The table collects calculated band gap, lattice parameter b and volume per atom for 10 crystals of space group Pnc2. The method was r2SCAN, and the program VASP. The mean atomic mass is not a result of the calculations. It follows directly from the chemical formula.

| crystal | mean atomic mass (u) | band gap (eV) | b (Å) | volume per atom (Å³) |
|---|---|---|---|---|
| WMoC | 97.3 | 0.0 | 4.730 | 12.469 |
| ZnWSe4 | 94.2 | 0.0 | 5.484 | 21.711 |
| TiVO4 | 27.1 | 0.0 | 4.502 | 9.959 |
| WSiO4 | 46.0 | 0.0 | 4.243 | 9.286 |
| SnSiO4 | 35.1 | 3.3 | 4.479 | 9.814 |
| TaNbAl2O8 | 38.0 | 3.4 | 4.477 | 10.028 |
| TiSnO4 | 38.4 | 3.5 | 4.657 | 11.150 |
| HfSnO4 | 60.2 | 3.8 | 4.844 | 12.024 |
| ZrSnO4 | 45.7 | 3.8 | 4.915 | 12.213 |
| SiGeO4 | 27.5 | 4.2 | 4.196 | 8.403 |

No crystal in the table exceeds ZnWSe4 in volume per atom, which reaches 21.711 Å³ there, and none falls below SiGeO4, at 8.403 Å³. There is a tendency for volume per atom and lattice parameter b to go together: a larger volume per atom generally comes with a larger lattice parameter b. Compare WMoC with HfSnO4. The volume per atom of WMoC is 12.469 Å³, that of HfSnO4 12.024 Å³, and yet the lattice parameter b of WMoC (4.730 Å) is smaller than that of HfSnO4 (4.844 Å). The mean volume per atom is 14.489 Å³ for the 3 crystals that contain tungsten and 10.513 Å³ for the rest of the table. In the series TiSnO4 11.150 Å³, ZrSnO4 12.213 Å³, HfSnO4 12.024 Å³, only one element changes, moving down its group, but the volume per atom neither rises nor falls all the way.